# Summary of Debye temperature and elastic constant C12 across crystals of four elements

For 13 crystals of four elements, the table lists Debye temperature and elastic constant C12. These are calculated values, obtained with PBEsol in the unnamed plane-wave code.

| crystal | elastic Debye temperature (K) | C12 (GPa) |
|---|---|---|
| SrMnSO6 (P312) | 559 | 118.5 |
| Cu2AgPSe4 (I-42m) | 232 | 64.8 |
| ZrTaCN (P3m1) | 580 | 168.5 |
| ZnInAsTe (R3m) | 228 | 35.9 |
| Lu2AlGaO6 (R3) | 472 | 152.7 |
| ZnCd3Te2Se2 (P3m1) | 183 | 38.7 |
| Zr3NbC2N2 (R-3m) | 724 | 132.2 |
| LaBiTeO2 (I4mm) | 246 | 52.1 |
| Al2GaIn2Sb5 (R3m) | 231 | 32.5 |
| Mg2AlCuTe4 (I-42m) | 204 | 38.2 |
| TaAlRhRu (P4mm) | 388 | 151.6 |
| AlAgHg2Te4 (I-42m) | 160 | 39.2 |
| SrCaTa2O6 (P4/mmm) | 436 | 86.0 |

There is a general tendency for the Debye temperature to be higher where the elastic constant C12 is higher. AlAgHg2Te4 goes against this: its elastic constant C12 is higher than that of Al2GaIn2Sb5 (39.2 GPa against 32.5 GPa), yet its Debye temperature is lower (160 K against 231 K).

Comparing Lu2AlGaO6 with Zr3NbC2N2 turns up another exception. The elastic constant C12 of Lu2AlGaO6 is higher at 152.7 GPa, against 132.2 GPa for Zr3NbC2N2, whereas its Debye temperature is lower, at 472 K against 724 K. The elastic constant C12 ranges from 32.5 GPa for Al2GaIn2Sb5 up to 168.5 GPa for ZrTaCN. The mean elastic constant C12 is 40.8 GPa for the 5 crystals that contain tellurium and 113.3 GPa for all the others.